We calculate the mean nearest-neighbour distance and density of 9 crystals of three elements with MACE-MPA-0, using MACE 0.3.16, and collect the results below. The mean atomic mass does not come from the calculations. It follows directly from the formula.

| crystal | structure | mean nearest-neighbour distance (Å) | density (g/cm³) | mean atomic mass (u) |
|---|---|---|---|---|
| Mn2As2O7 | C2/m | 1.798 | 4.20 | 33.79 |
| Er2ZnSi | P4/mmm | 3.027 | 8.32 | 107.00 |
| HgPb2Se3 | P-3m1 | 3.013 | 8.42 | 141.98 |
| La2CuO4 | Cmce | 2.157 | 6.88 | 57.91 |
| AuHO | Fddd | 1.880 | 10.29 | 71.33 |
| Fe3NiPt | P2/c | 2.519 | 11.01 | 84.26 |
| InAgS2 | P-4m2 | 2.532 | 4.71 | 71.70 |
| Ni3TeO6 | R3 | 1.988 | 6.18 | 39.97 |
| LaBN2 | P-1 | 1.715 | 5.68 | 44.43 |

In general, where the mean nearest-neighbour distance is larger, the mean atomic mass is higher too. Compare Mn2As2O7 and LaBN2. The mean nearest-neighbour distance of Mn2As2O7 is larger, 1.798 Å against 1.715 Å, yet its mean atomic mass of 33.79 u is lower than the 44.43 u of LaBN2. At 3.027 Å, the mean nearest-neighbour distance of Er2ZnSi is the largest in the set. LaBN2 has the smallest, 1.715 Å.